The values of band gaps below were calculated, not measured. They cover 12 crystals that contain oxygen and were obtained with GLLB-SC in GPAW 26.7.0. Structure relaxation was done separately, with LDA. The mean atomic mass comes directly from the formula, not from the calculations.

| crystal | structure | mean atomic mass (u) | band gap (eV) |
|---|---|---|---|
| Hf3SnO8 | P-43m | 65 | 6.832 |
| CaHfO3 | Pnma | 53 | 7.748 |
| CaTiO3 | P4mm | 27 | 4.405 |
| HfSi3O8 | C2/m | 33 | 6.625 |
| TiO2 | I4_1/amd | 27 | 4.332 |
| GeO2 | P4_2/mnm | 35 | 3.811 |
| SrTiO3 | P4mm | 37 | 4.023 |
| Ta2O5 | I4/mmm | 63 | 3.796 |
| HfSiO4 | I-4m2 | 45 | 6.989 |
| SiO2 | P4_2/mnm | 20 | 8.973 |
| BaTi2PbO6 | Fm-3m | 54 | 3.442 |
| CO2 | rutile | 15 | 2.597 |

Between the band gap and the mean atomic mass, this table shows no clear connection. For the 3 crystals that contain silicon, the mean band gap is 7.529 eV. For the rest it is 4.554 eV.